**Computed Young's modulus and product of resistivity and mean free path in crystals of two elements**

The following 18 crystals of two elements are listed with their Young's modulus and product of resistivity and mean free path, as calculated with PBE in the program VASP 6.6.1.

```
crystal,Young's modulus (GPa),resistivity × mean free path (×10⁻¹⁶ Ω m²)
HfH2 (I4/mmm),98.0,18.885
MgAg3 (Cu3Au type),73.6,8.701
TaW2 (I4/mmm),311.6,10.096
CrW3 (Fm-3m),350.2,9.112
InMo (CsCl type),119.4,7.313
Ni3Ge (Cu3Au type),224.0,26.689
HfAl3 (I4/mmm),195.5,15.383
Ti2Zn (I4/mmm),126.0,10.110
MoSi2 (I4/mmm),417.2,55.062
Al2Cu (antifluorite),136.7,9.318
CoTc3 (Cu3Au type),364.2,5.320
Ni3Rh (Cu3Au type),237.1,5.081
Ag3Au (Cu3Au type),77.4,9.796
PdRu (P4/mmm),290.0,4.118
ScRu (CsCl type),145.5,6.385
BeNi (CsCl type),236.0,6.779
MnNi (CsCl type),105.4,8.160
AgW3 (P2/m),196.3,11.351
```

The product of resistivity and mean free path ranges from 4.118 ×10⁻¹⁶ Ω m² for PdRu to 55.062 ×10⁻¹⁶ Ω m² for MoSi2. There is no obvious connection here between the Young's modulus and the product of resistivity and mean free path.